The table lists the Young's modulus, refractive index and band gap of 14 crystals that contain gallium, calculated with PBEsol in VASP 6.6.1.

| crystal | structure | Young's modulus (GPa) | long-wavelength refractive index | band gap (eV) |
|---|---|---|---|---|
| YGaN2 | P-4m2 | 90.6 | 2.681 | 0.4 |
| Al2GaAsP2 | Imm2 | 114.5 | 3.098 | 1.3 |
| Al4GaAs5 | I-4 | 100.7 | 3.197 | 1.3 |
| Al4GaAs3P2 | I-4m2 | 108.4 | 3.098 | 1.4 |
| YGaO3 | P3m1 | 113.3 | 2.207 | 1.4 |
| AlGa4AsP4 | Imm2 | 123.9 | 3.258 | 1.4 |
| AlGa4P5 | I-4m2 | 128.6 | 3.183 | 1.4 |
| AlGa4P5 | R3m | 128.9 | 3.187 | 1.4 |
| Ga2TeS2 | I4_1md | 48.2 | 2.614 | 2.0 |
| YAl2GaN4 | Pm | 170.5 | 2.411 | 2.1 |
| AlGa2InO6 | P-3m1 | 203.0 | 2.032 | 2.2 |
| MgGa4CdO8 | F-43m | 172.2 | 2.023 | 2.3 |
| YGaO3 | cubic perovskite | 273.7 | 2.244 | 2.7 |
| Sr2TaGaO6 | Fm-3m | 247.2 | 2.130 | 3.9 |

Where the Young's modulus is higher, the band gap is usually larger too. Al2GaAsP2 has a higher Young's modulus than Ga2TeS2 (114.5 GPa against 48.2 GPa), yet its band gap is smaller, at 1.3 eV against 2.0 eV. YGaO3 (cubic perovskite) shows the highest Young's modulus in the table (273.7 GPa), while Ga2TeS2 shows the lowest Young's modulus (48.2 GPa). As is common for PBEsol, the calculated band gaps tend to fall below the measured ones.